Table of formation energies for crystals that contain scandium

Values of formation energies are given for 8 crystals that contain scandium. They were obtained from PBEsol calculations run in ABINIT. The mean atomic mass is not a calculated result. It follows from the chemical formula.

```
crystal           mean atomic mass (u)  formation energy (eV/atom)
Sc2In (P6_3/mmc)                    68                      -0.423
ScGa2In3N6 (Cm)                     51                      -0.457
YSc4InN6 (P4mm)                     39                      -1.656
Y6ScAlN8 (C2/m)                     45                      -1.743
YSc2AlN4 (Cmmm)                     33                      -1.750
Sc2AlN3 (I4/mmm)                    26                      -1.770
ScAl2InO6 (R3)                      31                      -2.822
Sc2AlInO6 (Cm)                      33                      -2.877
```

Crystals with a higher mean atomic mass tend to have a higher formation energy. An exception is Sc2AlInO6: its mean atomic mass is higher than that of Sc2AlN3 (33 u against 26 u), yet its formation energy is lower (-2.877 eV/atom against -1.770 eV/atom).